**Computed formation energy and effective hole mass across crystals that contain phosphorus**

This table holds calculated formation energy and effective hole mass for 10 crystals that contain phosphorus. The method was PBEsol, and the program was the unnamed code.

| crystal | formation energy (eV/atom) | hole mass (mₑ) |
|---|---|---|
| AlGa2In3P6 (P3m1) | −0.2980 | 0.253 |
| Ga2In5P7 (R3m) | −0.2382 | 0.154 |
| Al4SbAs2P (Cm) | −0.3580 | 0.242 |
| Y2CuPSe2 (I-4m2) | −1.0097 | 0.896 |
| AlGaInP3 (C222_1) | −0.3817 | 0.237 |
| Al2GaInSbP3 (P1) | −0.3114 | 0.225 |
| Al2In3As2P3 (R3m) | −0.2960 | 0.146 |
| Zn2GePbP4 (I-4) | −0.0856 | 0.102 |
| Al2InAs2P (I-4m2) | −0.3760 | 0.201 |
| Al4SbAs2P (R3m) | −0.3509 | 0.264 |

The formation energy spans from −1.0097 eV/atom for Y2CuPSe2 to −0.0856 eV/atom for Zn2GePbP4. In most cases, where the formation energy is higher, the effective hole mass is smaller. Compare AlGa2In3P6 and Al2InAs2P. AlGa2In3P6 has the higher formation energy, −0.2980 eV/atom against −0.3760 eV/atom. Its effective hole mass, 0.253 mₑ, is still larger than the 0.201 mₑ of Al2InAs2P.